## Elastic constant C44, lattice parameter c and elastic constant C13 of crystals of space group P31m

Below are 8 crystals of space group P31m with their elastic constant C44, lattice parameter c and elastic constant C13. We computed them with r2SCAN, using VASP 6.6.1.

```
crystal   C44 (GPa)   c (Å)  C13 (GPa)
In6AsN5          42  5.9359         76
AlIn5N6          59  5.6005         94
Hg6TeS5          12  6.9897         40
GaIn5N6          57  5.6326         93
ScIn5N6          50  5.6784         98
Al6AsN5          96  5.1882         88
Cd6TeS5          14  6.9091         41
GaIn5As6         25  6.9983         30
```

In elastic constant C44, Hg6TeS5 sits at the bottom with 12 GPa. Al6AsN5 sits at the top with 96 GPa. The elastic constant C44 and the lattice parameter c mostly run against each other: a higher elastic constant C44 usually means a smaller lattice parameter c.

GaIn5As6 is an exception. Its elastic constant C44 is higher than that of Hg6TeS5 (25 GPa against 12 GPa), but its lattice parameter c is larger (6.9983 Å against 6.9897 Å). Crystals that contain nitrogen (5 of them) average 61 GPa in elastic constant C44, the rest 17 GPa.